For each of 14 point defects in crystals that contain titanium, maximum gap near the Fermi level and maximum atomic spin moment are given. These were obtained with HSEsol, run in VASP 6.6.1. A separate PBEsol relaxation preceded these calculations.

```
crystal     crystal structure                                            defect  max. gap near the Fermi level (eV)  max. spin moment of an atom (μB)
Mg4TiSiO8                P3m1                                           12.5% F                                 4.7                             0.873
TiSiC2                   P3m1                        Ta-doped, cell of 36 atoms                                 1.2                             0.136
ZrTi2Pb3O9               Pmm2                        Cu-doped, cell of 30 atoms                                 3.4                             0.653
TiSnO4                 Pmn2_1                      Sn vacancy, cell of 23 atoms                                 1.2                             0.690
Mg2TiO4                spinel                                          12.5% Cl                                 2.9                             0.564
SrTiO3       cubic perovskite                                             25% V                                 2.0                             0.856
PbTiO3                   P4mm                                          8.33% Cl                                 2.1                             0.771
BaTiO3                   Pmm2  16.7% C, +1.5% biaxial strain in the (100) plane                                 0.8                             0.766
HfTi3O8                  Amm2                                           12.5% F                                 3.1                             0.450
Ti4PbP6O24                R-3        Ti vacancy (site 2 of 2), cell of 34 atoms                                 2.5                             0.628
BaSrTi2O6                Amm2                                           16.7% N                                 0.4                             0.567
TiAsCl                      –               Cl vacancy, sheet, cell of 35 atoms                                 0.7                             0.077
ZrHf2TiO8                  Pm        Hf vacancy (site 1 of 2), cell of 23 atoms                                 1.3                             0.808
TiO2                   P3_121                        Cl-doped, cell of 27 atoms                                 4.1                             0.574
```

Knowing the maximum atomic spin moment of a crystal here says little about its maximum gap near the Fermi level. Similar maximum atomic spin moment does not imply similar maximum gap near the Fermi level, as shown by BaSrTi2O6 with 16.7% N (0.567 μB, 0.4 eV) and Cl-doped TiO2 (0.574 μB, 4.1 eV). Of all entries, Mg4TiSiO8 with 12.5% F has the largest maximum atomic spin moment (0.873 μB) and the Cl vacancy in TiAsCl the smallest (0.077 μB).